### Distance to the site's neighbours and change in volume per atom for a set of point defects in crystals that contain indium

The table below lists the distance to the site's neighbours and change in volume per atom of 18 point defects in crystals that contain indium, as calculated with PBEsol in VASP.

```
crystal	crystal structure	defect	mean distance to neighbours (Å)	change in volume (%)
InAgSe2	I-42d	Zn-doped, cell of 32 atoms	2.4520	-1.9
MgInBr3	Pnma	8.33% Te	2.9071	0.2
GaIn3N4	P3m1	S-doped, cell of 32 atoms	2.3832	3.7
Sc2AlIn3N6	P3m1	Ti-doped, cell of 36 atoms	2.1542	-1.0
Al2GaInN4	P3m1	Si-doped, cell of 32 atoms	1.8030	-0.6
AlGa3In2Sb6	Pmm2	Te-doped, cell of 24 atoms	2.8050	1.4
ScAlInN3	P3m1	Pb-doped, −1.5% biaxial strain in the (0001) plane, cell of 24 atoms	2.3594	1.6
InTe	I4/mcm	Se-doped, cell of 32 atoms	2.6416	-0.9
InCuSe2	I-42d	Ir-doped, cell of 32 atoms	2.4011	-2.1
GaInP2	R3m	Pb-doped, cell of 28 atoms	2.6422	1.7
Al2InSbAs2	Imm2	Pb-doped, cell of 30 atoms	2.7936	3.0
Ga3In3As5P	Pmm2	Sn-doped, cell of 24 atoms	2.6118	1.2
GaInTe2	R-3m	Hg-doped, cell of 28 atoms	3.0269	0.7
Al5InP6	C222	Ge-doped, cell of 24 atoms	2.4914	1.2
YSc2In2N5	R3m	5% Si	2.4947	3.8
AlInBiAs	R3m	14.3% Se	2.6533	-1.1
In4Sb3As	Amm2	25% Cd	2.7253	-1.7
In3AsPN	P3m1	Se-doped, cell of 24 atoms	2.6719	1.5
```

Among the crystals listed, Hg-doped GaInTe2 has the largest distance to the site's neighbours, at 3.0269 Å, and Si-doped Al2GaInN4 the smallest, at 1.8030 Å. The values of the change in volume per atom and of the distance to the site's neighbours appear largely unrelated in the present selection. Of the crystals listed, 6 contain nitrogen. Their distance to the site's neighbours averages 2.3111 Å, while the remaining crystals average 2.6793 Å.